rVV10 calculations performed in the unnamed plane-wave code provide the change in volume per atom, gap between filled and empty levels and substitution energy of the 6 point defects in crystals that contain nitrogen collected here.

\begin{tabular}{lrrrrr}
\hline
crystal & crystal structure & defect & change in volume (\%) & gap between filled and empty levels (eV) & substitution energy (eV) \\
\hline
PdN2O6 & P2\_1/c & Si-doped, cell of 36 atoms & 2.8 & 0.22 & -4.5 \\
AgNO2 & Imm2 & Si-doped, cell of 32 atoms & 3.0 & 0.00 & -2.9 \\
HgCN2 & P2\_1/c & As-doped, cell of 32 atoms & 7.3 & 1.54 & 0.3 \\
AlB6N7 & R3 & C-doped, cell of 56 atoms & 1.0 & 1.09 & 4.1 \\
AlB5N6 & Cm & Se-doped, cell of 36 atoms & 3.9 & 0.84 & 4.8 \\
BN & P6\_3/mmc & Zn-doped, cell of 48 atoms & 4.4 & 0.00 & 6.6 \\
\hline
\end{tabular}

Change in volume per atom and gap between filled and empty levels do not appear to be related in any clear way here.

Here the defects are neutral, and the energies are for atoms exchanged with the pure elements.